### Calculated volume per atom and band gap of crystals that contain magnesium

The entries in the table are the volume per atom and band gap of 9 crystals that contain magnesium, computed with vdW-DF2 in VASP.

\begin{tabular}{lrr}
\hline
crystal & volume per atom (Å³) & band gap (eV) \\
\hline
MgCN2 (R-3m) & 11.304 & 3.747 \\
Mg2Si (antifluorite) & 21.835 & 0.347 \\
Mg4SeO3 (Pm-3m) & 13.236 & 3.056 \\
MgBe2N2 (P-3m1) & 7.878 & 4.548 \\
MgO (rock salt) & 9.773 & 4.625 \\
Mg3ZnSe2S2 (Pm) & 25.072 & 1.933 \\
MgZnC2N4 (P2/m) & 11.452 & 1.884 \\
Mg3ZnSe2S2 (Cmm2) & 25.087 & 2.071 \\
MgBe2P2 (P-3m1) & 14.834 & 0.906 \\
\hline
\end{tabular}

On the whole, the band gap is smaller where the volume per atom is larger. The trend does not hold for Mg3ZnSe2S2 (Cmm2) and MgBe2P2. With 25.087 Å³, Mg3ZnSe2S2 (Cmm2) has the larger volume per atom (against 14.834 Å³ for MgBe2P2), but its band gap is larger: 2.071 eV against 0.906 eV. Among the entries, 3 crystals contain selenium. Their volume per atom averages 21.132 Å³, while the others average 12.846 Å³.